## Films with (0001) faces: band gap and electron affinity

The table lists the band gap and electron affinity of 11 films with (0001) faces, calculated with PBE0@PBE in GPAW. Structures come from an earlier relaxation with PBE.

| crystal | crystal structure | film | band gap (eV) | electron affinity (eV) |
|---|---|---|---|---|
| SiO2(0001) | – | 9 Å, O at the surface | 6.3 | 3.902 |
| GeO2(0001) | P3_121 | 9.6 Å | 6.1 | 3.979 |
| AlGaO3(0001) | R-3 | 4.5 Å | 5.2 | 2.397 |
| Ga2O3(0001) | R-3c | 9.1 Å | 5.0 | 3.555 |
| GaInO3(0001) | R-3 | 14.3 Å | 3.8 | 4.051 |
| In2S3(0001) | R-3c | 8.9 Å | 3.4 | 4.508 |
| In2O3(0001) | R-3c | 9.8 Å | 3.3 | 4.658 |
| GaP(0001) | R-3m | 6.4 Å | 3.3 | 2.401 |
| SiGe(0001) | R-3m | 6.5 Å, H-capped | 2.7 | 2.823 |
| Li3Sb(0001) | P6_3/mmc | 8.3 Å | 2.3 | 1.567 |
| Ge15Sb2N18(0001) | – | 8 Å, Sb at the surface | 1.9 | 4.112 |

Across these crystals, band gap and electron affinity do not follow each other in any clear way. The electron affinity ranges from 1.567 eV for Li3Sb(0001) to 4.658 eV for In2O3(0001).